This data set lists the defect formation energy and outward shift of the neighbours of 11 point defects in crystals that contain molybdenum. All values were calculated with PET-OMAD-S+D3(BJ) in UPET.

| crystal | crystal structure | defect | defect formation energy (eV) | mean outward shift of neighbours (Å) |
|---|---|---|---|---|
| Mo4Se3S5 | P3m1 | S vacancy (site 5 of 5), cell of 35 atoms | 3.481 | 0.033 |
| W3MoSe6S2 | P3m1 | Mo-on-W antisite (site 3 of 3), cell of 36 atoms | −0.309 | −0.002 |
| WMo3S8 | P-6m2 | W vacancy, cell of 47 atoms | 6.183 | −0.044 |
| W3MoS8 | Imm2 | S vacancy (site 2 of 4), cell of 23 atoms | 3.682 | −0.024 |
| W3MoSe2S6 | Cm | S vacancy (site 5 of 6), cell of 35 atoms | 3.518 | 0.003 |
| WMoSe2S2 | P3m1 | W-on-Mo antisite, cell of 24 atoms | 0.268 | 0.002 |
| MoSi2 | P6_222 | Si vacancy, cell of 26 atoms | 0.799 | −0.032 |
| W2MoSi6 | C222 | Mo-on-Si antisite (next to 3 Mo, 5 Si and 2 W), cell of 36 atoms | 2.667 | 0.024 |
| WMoS4 | P-3m1 | S-on-W antisite, cell of 48 atoms | 5.314 | 0.021 |
| MoTeSe | P-6m2 | Se-on-Mo antisite (next to 6 Se), cell of 24 atoms | 4.045 | 0.104 |
| Mo2TeSe2S | P3m1 | Te-on-Mo antisite (next to 3 S and 3 Se), cell of 24 atoms | 4.972 | 0.158 |

Of the crystals listed, the Mo-on-W antisite in W3MoSe6S2 has the lowest defect formation energy (−0.309 eV) and the W vacancy in WMo3S8 the highest (6.183 eV). No consistent link between outward shift of the neighbours and defect formation energy is apparent in these data. All defects are neutral, and their energies refer to atoms exchanged with the pure elements.